## A table of mean nearest-neighbour distance, effective electron mass and band gap for crystals of space group Fm-3m

The table below lists the mean nearest-neighbour distance, effective electron mass and band gap of 6 crystals of space group Fm-3m, all calculated with r2SCAN in GPAW.

| crystal | mean nearest-neighbour distance (Å) | electron mass (mₑ) | band gap (eV) |
|---|---|---|---|
| Cs2AgSbI6 | 3.255 | 0.20 | 0.60 |
| Cs2SnPbBr6 | 3.166 | 0.18 | 1.27 |
| Ba2MgTeO6 | 2.140 | 0.37 | 3.00 |
| Ba2MgWO6 | 2.141 | 1.15 | 3.33 |
| Na3AlF6 | 2.036 | 0.58 | 6.99 |
| RbKMg2F6 | 2.179 | 0.50 | 8.28 |

The band gap ranges from 0.60 eV for Cs2AgSbI6 up to 8.28 eV for RbKMg2F6. If we order the crystals by effective electron mass, the band gap mostly increases along the list, so a larger effective electron mass tends to come with a larger band gap. A case that runs against it is Ba2MgWO6, whose effective electron mass of 1.15 mₑ exceeds the 0.50 mₑ of RbKMg2F6, while its band gap of 3.33 eV is smaller than the value for RbKMg2F6, 8.28 eV.